# Table of minimum direct gaps for crystals of space group P-1 that contain oxygen

The table below lists the minimum direct gaps of 18 crystals of space group P-1 that contain oxygen, calculated with PBEsol in Quantum ESPRESSO. The mean atomic mass is not a result of the calculations but follows directly from the formula.

| crystal | minimum direct gap (eV) | mean atomic mass (u) |
|---|---|---|
| LiBeBO3 | 6.29 | 12.5 |
| Ca2MgP2H4O10 | 5.69 | 17.4 |
| Al2SiO5 | 5.64 | 20.3 |
| K2Si4O9 | 4.65 | 22.3 |
| Ba3Ge2B6O16 | 4.43 | 32.5 |
| Li4GeO4 | 4.16 | 18.3 |
| KLi4NbO5 | 4.06 | 21.8 |
| KLi3GeO4 | 3.61 | 21.8 |
| ScTaO4 | 3.49 | 48.3 |
| Zr2HfTiO8 | 2.52 | 44.7 |
| In2PO5 | 2.49 | 42.6 |
| ScV2GaO8 | 2.21 | 28.7 |
| Ga8GeSnO16 | 2.19 | 38.7 |
| Ag2PbP2O7 | 2.12 | 49.7 |
| V2AlGaO8 | 1.99 | 27.2 |
| V2GaInO8 | 1.97 | 34.5 |
| K4PbO4 | 1.86 | 47.5 |
| NaV4SbO12 | 1.53 | 30.0 |

In general, the minimum direct gap tends to be smaller where the mean atomic mass is higher, though not in every case. Not every pair follows the pattern. For ScTaO4 and NaV4SbO12, the mean atomic masses are 48.3 u and 30.0 u, so ScTaO4 has the higher mean atomic mass, yet the minimum direct gaps are 3.49 eV and 1.53 eV, and the minimum direct gap of ScTaO4 is the larger one.

For the 4 crystals in the table that contain vanadium, the mean minimum direct gap comes to 1.93 eV. The remaining crystals have a mean of 3.80 eV. At 6.29 eV, the minimum direct gap of LiBeBO3 is the largest listed here. The smallest value, 1.53 eV, is that of NaV4SbO12.